## Films that contain chromium: work function, maximum atomic spin moment, surface energy and mean nearest-neighbour distance

For 11 films that contain chromium we calculated the work function, maximum atomic spin moment, surface energy and mean nearest-neighbour distance with PBEsol, using the unnamed code, and the results are collected in the following table.

```
crystal          crystal structure    film  work function (eV)  max. spin moment of an atom (μB)  surface energy (J/m²)  mean nearest-neighbour distance (Å)
CrB2(10-11)                 P6/mmm   3.9 Å               5.242                               0.7                    2.1                                1.816
CrNi3(11-20)                 P-6m2   3.7 Å               4.575                               0.7                    2.8                                2.271
Hf2CrCN2(11-20)               P3m1   7.9 Å               3.511                               1.5                    3.1                                2.046
NaCrS2(11-20)                 R-3m   3.5 Å               3.854                               2.5                    0.6                                2.388
Zr4CrN5(010)                  Immm   9.0 Å               2.623                               2.6                    1.4                                2.159
NaCrSe2(11-20)                R-3m   3.7 Å               4.028                               2.7                    0.5                                2.517
CsCrS2(11-20)                 R-3m   5.5 Å               2.748                               2.8                    0.4                                2.545
VCr2As2I2(001)                C2/m  12.2 Å               3.997                               2.9                    0.1                                2.550
Cr2Te3(11-20)                  R-3  13.5 Å               4.962                               3.1                    0.7                                2.643
CrTe(11-20)              NiAs type   6.1 Å               4.339                               3.3                    0.7                                2.677
CsCrCl3(010)                  C2/m  10.7 Å               3.592                               3.4                    0.2                                2.578
```

The maximum atomic spin moment and the mean nearest-neighbour distance mostly rise together here. Hf2CrCN2(11-20) and CrNi3(11-20) go against this. Although Hf2CrCN2(11-20) has the larger maximum atomic spin moment of the two, 1.5 μB against 0.7 μB, its mean nearest-neighbour distance is smaller, 2.046 Å against 2.271 Å.